# Band gap, volume per atom and electronic permittivity of crystals of space group Cmcm from calculation

Collected here are the band gap, volume per atom and electronic permittivity of 9 crystals of space group Cmcm. None of the values is taken from experiment, since each was obtained in a PBE calculation with Quantum ESPRESSO 7.5.

| crystal | band gap (eV) | volume per atom (Å³) | electronic relative permittivity |
|---|---|---|---|
| KTaO3 | 4.2 | 20.41 | 2.7 |
| TlCl | 2.6 | 33.19 | 4.3 |
| AgBF4 | 3.1 | 14.63 | 2.1 |
| RbSrCl3 | 5.2 | 33.42 | 2.5 |
| NaHO | 2.8 | 11.40 | 2.3 |
| CsAuSe | 1.7 | 39.41 | 4.3 |
| NaBF4 | 7.8 | 12.86 | 1.7 |
| CaBi2O4 | 1.1 | 15.94 | 7.1 |
| CsSrCl3 | 5.2 | 35.64 | 2.6 |

The electronic permittivity and the band gap broadly move in opposite directions, so that crystals whose electronic permittivity is higher usually have a smaller band gap. Not all crystals follow the trend, as CsSrCl3 and AgBF4 show. The electronic permittivity is higher for CsSrCl3 (2.6 versus 2.1), but the band gap of CsSrCl3, 5.2 eV, is larger than that of AgBF4, 3.1 eV.